For 15 crystals of 5 elements, we calculated the longitudinal speed of sound, shear modulus, Poisson's ratio and Debye temperature with SevenNet-l3i5, using SevenNet 0.13.0. The results are collected in the table that follows.

\begin{tabular}{lrrrr}
\hline
crystal & longitudinal speed of sound (km/s) & shear modulus (GPa) & Poisson's ratio & elastic Debye temperature (K) \\
\hline
Cr2FeCoMo2B4 (P2/m) & 7.48 & 118.9 & 0.313 & 610.67 \\
HfSiGeSnO8 (Imm2) & 7.37 & 112.7 & 0.280 & 612.88 \\
Ba2SrZr2Nb2O12 (R-3m) & 7.22 & 90.2 & 0.264 & 549.62 \\
HfTiSiGeO8 (I-4m2) & 7.64 & 88.2 & 0.323 & 587.54 \\
Sc4AlGa3In2N10 (Cm) & 7.17 & 80.7 & 0.319 & 553.44 \\
SiGeSnPbO8 (P2) & 6.28 & 73.9 & 0.318 & 487.35 \\
TaWMoAsP2 (Cm) & 5.16 & 72.9 & 0.324 & 350.47 \\
LaYTaNbO8 (P2) & 5.62 & 56.8 & 0.309 & 414.26 \\
Al6NiRh3IrRu (Fmmm) & 5.64 & 56.5 & 0.368 & 364.15 \\
ZrHfCoNi3Si4 (P2) & 5.97 & 55.9 & 0.367 & 383.26 \\
V4Co2Ni2Si3Ge (Fmm2) & 6.84 & 43.3 & 0.409 & 378.37 \\
SrAlGaGe2O8 (P3) & 5.64 & 30.8 & 0.329 & 382.17 \\
ScAlGaInS6 (R3) & 5.72 & 28.7 & 0.345 & 342.35 \\
ZnBe2CdTeSe3 (Pmm2) & 4.13 & 23.5 & 0.311 & 252.81 \\
MgCd2Cu2HgO6 (Cm) & 4.27 & 17.5 & 0.412 & 228.71 \\
\hline
\end{tabular}

No crystal here exceeds HfTiSiGeO8 in longitudinal speed of sound, which reaches 7.64 km/s, and none falls below ZnBe2CdTeSe3, at 4.13 km/s. Crystals with a higher longitudinal speed of sound tend to have a higher Debye temperature as well. One exception is V4Co2Ni2Si3Ge. Its longitudinal speed of sound of 6.84 km/s is higher than the 5.62 km/s of LaYTaNbO8, but its Debye temperature, at 378.37 K, is lower than that of LaYTaNbO8, at 414.26 K. HfTiSiGeO8 and HfSiGeSnO8 also go against the trend. Although HfTiSiGeO8 has the higher longitudinal speed of sound of the two (7.64 km/s versus 7.37 km/s), the Debye temperature of HfTiSiGeO8 is lower: 587.54 K, compared with 612.88 K for HfSiGeSnO8. On average, the longitudinal speed of sound is 6.99 km/s for the 3 crystals that contain hafnium and 5.93 km/s for the remaining ones.